Selected crystals that contain molybdenum and their calculated mean nearest-neighbour distances

The following table presents the mean nearest-neighbour distances of 12 crystals that contain molybdenum, as calculated with PBEsol using GPAW. The column for mean atomic mass is derived from the composition of each crystal rather than from the calculations.

```
crystal,structure,mean nearest-neighbour distance (Å),mean atomic mass (u)
TaWMo2C4,P3m1,2.185,76
ZrHfMo4N6,P-3m1,2.181,61
Al4Mo,Immm,2.528,41
K2MoCl6,Fm-3m,2.600,43
MoSi,P2_13,2.429,62
AgMoO3,cubic perovskite,2.097,50
TiV4Mo,F-43m,2.604,58
TiAl2Mo,Amm2,2.723,49
NaMoO2,R-3m,2.160,38
Re2WMoO12,P4mm,1.835,53
CaMo6S8,R-3,2.421,58
GaMo4S8,F-43m,2.322,55
```

Within this table, the mean atomic mass and the mean nearest-neighbour distance show no clear relation to each other. The largest mean nearest-neighbour distance in the table belongs to TiAl2Mo, with 2.723 Å. The smallest mean nearest-neighbour distance is that of Re2WMoO12, with 1.835 Å.

Whether each of these crystals can be made is not settled by calculations of this type, and some have so far been described only on paper.